### A table of densities of states near the Fermi level for crystals that contain tin

To get a feel for how such data can be read, we start from a table of 13 crystals that contain tin. Their densities of states near the Fermi level were calculated with LDA in SIESTA 5.4.2. For these calculations we started from crystal structures that had been relaxed with PBE+D3(BJ). The values of mean atomic mass are not outcomes of the calculations but follow from the formula of each crystal.

<table>
<tr><th>crystal</th><th>structure</th><th>mean atomic mass (u)</th><th>DOS within 0.2 eV of the Fermi level (states/eV per atom)</th></tr>
<tr><td>TaSnTe4</td><td>P2/m</td><td>135.0</td><td>0.433</td></tr>
<tr><td>SnTeS</td><td>P-6m2</td><td>92.8</td><td>0.431</td></tr>
<tr><td>ZrSnSe4</td><td>P2/m</td><td>87.6</td><td>0.260</td></tr>
<tr><td>ZrHfSnSe6</td><td>Cm</td><td>95.8</td><td>0.123</td></tr>
<tr><td>Cu2SnP2Cl2</td><td>Fmm2</td><td>54.1</td><td>0.323</td></tr>
<tr><td>NbSn2Se2S4</td><td>Cm</td><td>68.5</td><td>0.226</td></tr>
<tr><td>SnBi2S6</td><td>R3</td><td>81.0</td><td>0.466</td></tr>
<tr><td>VSnSe4</td><td>P2/m</td><td>80.9</td><td>0.568</td></tr>
<tr><td>MoSnTe2Se2</td><td>P3m1</td><td>104.6</td><td>0.325</td></tr>
<tr><td>Sn2TeSeS2</td><td>P3m1</td><td>84.7</td><td>0.238</td></tr>
<tr><td>VSnS4</td><td>P2/m</td><td>49.6</td><td>0.474</td></tr>
<tr><td>TaSnSe4</td><td>P2/m</td><td>102.6</td><td>0.439</td></tr>
<tr><td>HfSnSe2S2</td><td>C2/m</td><td>86.5</td><td>0.192</td></tr>
</table>

The mean atomic mass and the density of states near the Fermi level do not seem to follow each other in any clear way for the crystals listed. It can also help to split the table into groups. The 8 crystals that contain selenium have a mean density of states near the Fermi level of 0.296 states/eV per atom, while the rest have a mean of 0.425 states/eV per atom.